A table of volume per atom, band gap and density for crystals of space group C2

Using the unnamed code with HISS, the volume per atom, band gap and density of 7 crystals of space group C2 were calculated, and they are listed in the following table.

| crystal | volume per atom (Å³) | band gap (eV) | density (g/cm³) |
|---|---|---|---|
| Hf6Ta2Si2GeC | 16.996 | 0.0 | 12.8 |
| Cu3Au2Sn | 15.507 | 0.0 | 12.6 |
| Al2Au2SeS3 | 21.499 | 2.9 | 6.0 |
| Al2GaInB2Sb6 | 25.634 | 0.6 | 5.3 |
| ZrTiSi3Ge | 15.434 | 0.0 | 5.3 |
| Al2Ag2SeS3 | 22.000 | 3.5 | 4.2 |
| Al2Cu2SeS3 | 19.278 | 3.5 | 3.8 |

Hf6Ta2Si2GeC has the highest density in the table, 12.8 g/cm³, and Al2Cu2SeS3 has the lowest, 3.8 g/cm³. As a tendency, the density decreases as the band gap increases, so crystals with a larger band gap mostly show a lower density. Compared with ZrTiSi3Ge, Al2Au2SeS3 has a larger band gap (2.9 eV against 0.0 eV) but a higher density (6.0 g/cm³ against 5.3 g/cm³), which runs against the trend. The density increases at every step in the series Al2Cu2SeS3 3.8 g/cm³, Al2Ag2SeS3 4.2 g/cm³, Al2Au2SeS3 6.0 g/cm³, where one element is replaced by the next one down its group.